Table of defect formation energy and outward shift of the neighbours for point defects in crystals that contain arsenic

The table lists the defect formation energy and outward shift of the neighbours of 13 point defects in crystals that contain arsenic, all calculated with PBEsol in VASP.

| crystal | crystal structure | defect | defect formation energy (eV) | mean outward shift of neighbours (Å) |
|---|---|---|---|---|
| Ga2InAs3 | Pm | As-on-Ga antisite (site 1 of 4), cell of 24 atoms | 1.70 | 0.1 |
| In3AsP2 | I-4m2 | As vacancy, cell of 29 atoms | 2.27 | −0.4 |
| B2SbAs | R3m | B vacancy (next to 1 As and 3 Sb), cell of 31 atoms | 0.50 | −0.1 |
| Si3As4 | P-43m | As-on-Si antisite, cell of 28 atoms | 0.64 | 0.1 |
| Al2SbAs | P3m1 | Al-on-As antisite, cell of 36 atoms | 3.10 | 0.0 |
| Al3In3Sb4As2 | P3m1 | Al-on-In antisite (site 1 of 3), cell of 48 atoms | −0.15 | −0.1 |
| Ga3AsP2 | Imm2 | Ga-on-As antisite, cell of 30 atoms | 2.26 | 0.0 |
| In3SbAs2 | Cm | As-on-Sb antisite (site 2 of 2), cell of 24 atoms | −0.30 | −0.1 |
| AlGa2As3 | P-4m2 | As vacancy (site 3 of 3), cell of 23 atoms | 2.82 | −0.2 |
| GaIn3As3P | Pmm2 | As-on-Ga antisite, cell of 32 atoms | 1.75 | 0.1 |
| Ga2SbAs | R3m | Sb-on-Ga antisite (next to 4 As), cell of 32 atoms | 1.85 | 0.2 |
| NiRhAs | P4/nmm | Rh-on-Ni antisite, cell of 24 atoms | 0.39 | 0.0 |
| BaNiRuAs2 | I-4m2 | Ru vacancy, cell of 24 atoms | 0.54 | −0.2 |

Here the outward shift of the neighbours gives no clear guide to the defect formation energy. The defect formation energy ranges from −0.30 eV for the As-on-Sb antisite in In3SbAs2 to 3.10 eV for the Al-on-As antisite in Al2SbAs. The mean defect formation energy comes to 2.08 eV for the 5 crystals that contain gallium, against 0.87 eV for the rest.

The defects are neutral, and their energies refer to atoms exchanged with the pure elements.